## Calculated formation energy and band gap of crystals that contain oxygen

This table covers 12 crystals that contain oxygen. The columns give formation energy and band gap, calculated with PBEsol in GPAW.

| crystal | formation energy (eV/atom) | band gap (eV) |
|---|---|---|
| Cs2O (R-3m) | −1.0628 | 0.9 |
| Sr2FePbO6 (I4/m) | −1.8686 | 0.0 |
| AlIn3O6 (R-3) | −1.9342 | 1.7 |
| NaYSO (Pmm2) | −2.0816 | 1.9 |
| TiGeO4 (P2_1/c) | −2.3877 | 1.5 |
| Mg5ZnO6 (Cmmm) | −2.5376 | 2.8 |
| HfV3O8 (C2/m) | −2.5924 | 0.0 |
| Ba3Nb2PbO9 (P6_3/mmc) | −2.6901 | 2.6 |
| CsYO2 (P6_3/mmc) | −2.7414 | 2.8 |
| Sr4ZrHf2SnO12 (P2/m) | −3.1435 | 4.1 |
| Sc2Si2O7 (C2/m) | −3.2055 | 4.4 |
| LuYAl2O6 (P-3m1) | −3.2979 | 3.5 |

The formation energy is highest for Cs2O (−1.0628 eV/atom) and lowest for LuYAl2O6 (−3.2979 eV/atom). Crystals with a larger band gap mostly have a lower formation energy. AlIn3O6 and HfV3O8 break the trend. The band gap is larger for AlIn3O6 (1.7 eV) than for HfV3O8 (0.0 eV). The formation energy is higher for AlIn3O6 (−1.9342 eV/atom) than for HfV3O8 (−2.5924 eV/atom). Calculated band gaps from PBEsol usually fall short of measured band gaps.